The table below gives the longitudinal speed of sound and Young's modulus of 14 crystals of space group P2_1/c, calculated with PET-OMat-S in UPET. The mean atomic mass requires no calculation, being determined by the formula.

| crystal | mean atomic mass (u) | longitudinal speed of sound (km/s) | Young's modulus (GPa) |
|---|---|---|---|
| Al2AuPt | 112 | 3.9 | 97 |
| CrCoTe4 | 104 | 4.5 | 136 |
| MgNiTe4 | 99 | 3.6 | 58 |
| CoAgAs4 | 78 | 4.6 | 111 |
| CoPdGe2 | 78 | 5.0 | 153 |
| SrGa2As2 | 75 | 3.8 | 61 |
| SrSnS2 | 68 | 3.7 | 46 |
| MgAs4 | 65 | 4.2 | 65 |
| IrMoO4 | 59 | 6.3 | 227 |
| Mn2AsP | 54 | 6.4 | 237 |
| HfVO4 | 49 | 7.0 | 259 |
| TiCo2NiSi2 | 47 | 6.5 | 167 |
| VO2 | 28 | 8.5 | 254 |
| TiO2 | 27 | 7.5 | 203 |

Where the Young's modulus is higher, the longitudinal speed of sound is generally higher too. One departure from the tendency involves IrMoO4 and TiCo2NiSi2. Although IrMoO4 has the higher Young's modulus of the two, at 227 GPa against 167 GPa, its longitudinal speed of sound of 6.3 km/s is lower than the 6.5 km/s of TiCo2NiSi2.